Tabulated density of states near the Fermi level and bulk modulus of crystals of space group P-6m2

The table below lists the density of states near the Fermi level and bulk modulus of 9 crystals of space group P-6m2, as calculated with PBE in CP2K 2026.2.

\begin{tabular}{lrr}
\hline
crystal & DOS within 0.2 eV of the Fermi level (states/eV per atom) & bulk modulus (GPa) \\
\hline
W2MoN3 & 0.5 & 351.23 \\
Ni2SeS & 0.7 & 125.63 \\
Ge3C & 0.2 & 75.48 \\
PtRu5 & 1.0 & 301.43 \\
VWC2 & 0.7 & 274.48 \\
NbMoN2 & 0.5 & 331.85 \\
BaSrZn2Ge2 & 0.4 & 40.38 \\
Al4AsPS3 & 0.2 & 74.66 \\
Al3Ir & 0.4 & 113.11 \\
\hline
\end{tabular}

In general, crystals with a higher density of states near the Fermi level also have a higher bulk modulus, although the relation is not strict. One exception is Ni2SeS, compared with W2MoN3. Although the density of states near the Fermi level of Ni2SeS is higher (0.7 states/eV per atom against 0.5 states/eV per atom), its bulk modulus (125.63 GPa) is lower than that of W2MoN3 (351.23 GPa). The highest bulk modulus in the table belongs to W2MoN3 (351.23 GPa). The lowest belongs to BaSrZn2Ge2 (40.38 GPa).